### Crystals that contain cobalt: density and volume per atom

For 14 crystals that contain cobalt we calculated the density and volume per atom with PBEsol in Quantum ESPRESSO, and the results are gathered in the table below. Note on the columns: the mean atomic mass follows from the formula alone and does not depend on the calculations.

```json
[
  {"crystal": "CoNi4Si10 (R-3m)", "mean atomic mass (u)": 38, "density (g/cm³)": 4.9, "volume per atom (Å³)": 12.9},
  {"crystal": "SrCoCO2 (P4/mmm)", "mean atomic mass (u)": 38, "density (g/cm³)": 5.6, "volume per atom (Å³)": 11.3},
  {"crystal": "Sr3Fe2CoO6 (P4/mmm)", "mean atomic mass (u)": 44, "density (g/cm³)": 5.8, "volume per atom (Å³)": 12.7},
  {"crystal": "FeCoPt (Imm2)", "mean atomic mass (u)": 103, "density (g/cm³)": 13.8, "volume per atom (Å³)": 12.4},
  {"crystal": "CoCuMo2 (P4/mmm)", "mean atomic mass (u)": 79, "density (g/cm³)": 10.1, "volume per atom (Å³)": 12.9},
  {"crystal": "TiCo2 (P6_3/mmc)", "mean atomic mass (u)": 55, "density (g/cm³)": 7.8, "volume per atom (Å³)": 11.8},
  {"crystal": "CoPtRu2Si8 (R3m)", "mean atomic mass (u)": 57, "density (g/cm³)": 6.5, "volume per atom (Å³)": 14.4},
  {"crystal": "Co3PtSi8 (Pmmm)", "mean atomic mass (u)": 50, "density (g/cm³)": 6.2, "volume per atom (Å³)": 13.2},
  {"crystal": "Co2GeSeS2 (P2_1)", "mean atomic mass (u)": 56, "density (g/cm³)": 6.6, "volume per atom (Å³)": 14.0},
  {"crystal": "Ca6Ti2ZnCoO12 (R32)", "mean atomic mass (u)": 30, "density (g/cm³)": 4.2, "volume per atom (Å³)": 11.7},
  {"crystal": "Ti2AlCo (P4/mmm)", "mean atomic mass (u)": 45, "density (g/cm³)": 5.4, "volume per atom (Å³)": 14.0},
  {"crystal": "Co3Ni3Cu2 (P-4m2)", "mean atomic mass (u)": 60, "density (g/cm³)": 9.4, "volume per atom (Å³)": 10.6},
  {"crystal": "Ti3Co3Si2Ge (P-6)", "mean atomic mass (u)": 50, "density (g/cm³)": 6.5, "volume per atom (Å³)": 12.8},
  {"crystal": "NbCo6Si3Ge3 (P6mm)", "mean atomic mass (u)": 58, "density (g/cm³)": 8.0, "volume per atom (Å³)": 12.0}
]
```

The volume per atom does not follow the density in any recognisable pattern across this set. To get the density, we divide the mean atomic mass by the volume per atom. If the mass is given in u and the volume in Å³, a factor of 1.6605 converts the result to g/cm³.